The table lists density and volume per atom for 10 crystals that contain nitrogen. All values were obtained from PET-MAD-S 1.6 calculations in UPET.

```
crystal,density (g/cm³),volume per atom (Å³)
Ti6CN5 (P-3m1),5.3,9.7
Li2Pd3SN8 (R-3m),5.4,10.5
TaSeN (P2_1/c),10.3,14.7
Ba6In2NF (Fm-3m),5.3,34.4
Nb5VN3 (Cm),7.9,13.0
ZrTi2MoN4 (R3m),6.8,10.3
Sc4AsN3 (Cm),3.6,17.1
V2W5N7 (Amm2),13.6,9.8
AlB2N3 (Cmc2_1),3.5,7.2
Al2GaN3 (Immm),5.3,8.6
```

No clear relation between density and volume per atom is apparent in this table. Throughout, density is obtained as mean atomic mass divided by volume per atom, with u and Å³ as units and a factor of 1.6605 to reach g/cm³. Volumes per atom range from 7.2 Å³ for AlB2N3 to 34.4 Å³ for Ba6In2NF.